# Computed Poisson's ratio, transverse speed of sound and density of crystals of space group Cm

For 11 crystals of space group Cm the Poisson's ratio, transverse speed of sound and density were computed with PET-MAD-S 1.6, using UPET, and the results are listed below. One caveat: whether all of these crystals can be made is not something this kind of calculation answers, and some exist only on paper.

```
crystal       Poisson's ratio  transverse speed of sound (km/s)  density (g/cm³)
HfSi3Ge2N8               0.21                              5.29            6.381
Zr4HfNbN6                0.27                              3.77            8.402
TaNb5AsP5                0.26                              3.59            7.480
MgZnH3F                  0.30                              3.10            3.127
Al2GaBSb4                0.25                              2.73            4.932
Al5Ga3Sb4As4             0.27                              2.68            4.441
Ga5In2As7                0.25                              2.58            5.373
Ge2Sn3C                  0.28                              2.35            5.918
AlIn4Sb2As3              0.29                              2.18            5.350
Mg4Te3S                  0.35                              1.93            3.473
Mg2Cd4Te5S               0.34                              1.72            4.952
```

Of all the entries, Mg4Te3S comes out with the highest Poisson's ratio (0.35) and HfSi3Ge2N8 with the lowest (0.21). The Poisson's ratio and the transverse speed of sound broadly run in opposite directions here. A higher Poisson's ratio usually means a lower transverse speed of sound, though not in every case.

Zr4HfNbN6 and Al2GaBSb4 are a case where the trend breaks. Although Zr4HfNbN6 has the higher Poisson's ratio, at 0.27 versus 0.25, its transverse speed of sound is higher, at 3.77 km/s versus 2.73 km/s. The 3 crystals that contain magnesium have a mean Poisson's ratio of 0.33, while the rest average 0.26.